The following table gives the minimum direct gaps of 6 crystals that contain boron, as calculated in Quantum ESPRESSO 7.5 with rSCAN. The calculations were performed on crystal structures previously relaxed with rev-vdW-DF2. Unlike the other columns, the mean atomic mass comes from the formula alone, not from the calculations.

\begin{tabular}{lrrr}
\hline
crystal & structure & mean atomic mass (u) & minimum direct gap (eV) \\
\hline
B6PN5 & P-62m & 14 & 1.493 \\
BN & P6\_3/mmc & 12 & 4.134 \\
BN & wurtzite & 12 & 8.890 \\
BN & rock salt & 12 & 6.473 \\
BN & zinc blende & 12 & 9.480 \\
BN & Fmm2 & 12 & 5.154 \\
\hline
\end{tabular}

The minimum direct gap and the mean atomic mass mostly move in opposite directions. A crystal with a larger minimum direct gap usually has a lower mean atomic mass. The largest minimum direct gap in the table belongs to BN (zinc blende) (9.480 eV), and the smallest belongs to B6PN5 (1.493 eV).